# Calculated density and volume per atom for crystals of space group P2_13 that contain silicon

Here are 11 crystals of space group P2_13 that contain silicon, each with its density and volume per atom. None of these numbers is measured. They come from PET-OMAD-S calculations that I ran in UPET 0.3.1.

| crystal | density (g/cm³) | volume per atom (Å³) |
|---|---|---|
| PdSi | 8.03 | 13.914 |
| BaPtSi | 8.23 | 24.238 |
| ReSi | 13.20 | 13.476 |
| CrSi | 5.66 | 11.739 |
| CoSi | 6.86 | 10.537 |
| OsSi | 13.59 | 13.341 |
| RuSi | 8.33 | 12.877 |
| NiSi | 6.45 | 11.166 |
| TcSi | 7.92 | 13.215 |
| FeSi | 6.54 | 10.663 |
| PtSi | 12.67 | 14.625 |

Crystals with a higher density mostly turn out to have a larger volume per atom as well. The rule does not hold for OsSi compared with BaPtSi. Its density is higher (13.59 g/cm³ versus 8.23 g/cm³), but its volume per atom is smaller (13.341 Å³ versus 24.238 Å³). Likewise, CoSi has a higher density than CrSi (6.86 g/cm³ and 5.66 g/cm³), while the volume per atom of CoSi, 10.537 Å³, is smaller than the 11.739 Å³ of CrSi. It helps to remember how density is built: mean atomic mass in u, divided by volume per atom in Å³, then multiplied by 1.6605 to arrive at g/cm³. In the series NiSi 11.166 Å³, PdSi 13.914 Å³, PtSi 14.625 Å³, one element is replaced by its heavier neighbour in the same group each time, and the volume per atom goes up each time.